I ran 7 crystals of two elements through GPAW at the r2SCAN level. The table gives their volume per atom and minimum optical phonon frequency.

| crystal | structure | volume per atom (Å³) | min. optical phonon at Γ (cm⁻¹) |
|---|---|---|---|
| TaAl | Cmmm | 16.62 | 204.10 |
| Al3Ni | Pmmm | 13.79 | 156.08 |
| Si3Ge5 | Pmm2 | 21.80 | 86.75 |
| Na3P | P6_3/mmc | 23.18 | 74.24 |
| SrSi2 | P4_332 | 23.36 | 70.72 |
| NaZn3 | Cu3Au type | 17.18 | 64.66 |
| LiI | wurtzite | 33.31 | 31.82 |

Crystals with a larger volume per atom mostly have a lower minimum optical phonon frequency. It's a tendency, not a rule. Compare Na3P with NaZn3. Na3P has a larger volume per atom (23.18 Å³ against 17.18 Å³). Its minimum optical phonon frequency, though, is higher: 74.24 cm⁻¹ against 64.66 cm⁻¹.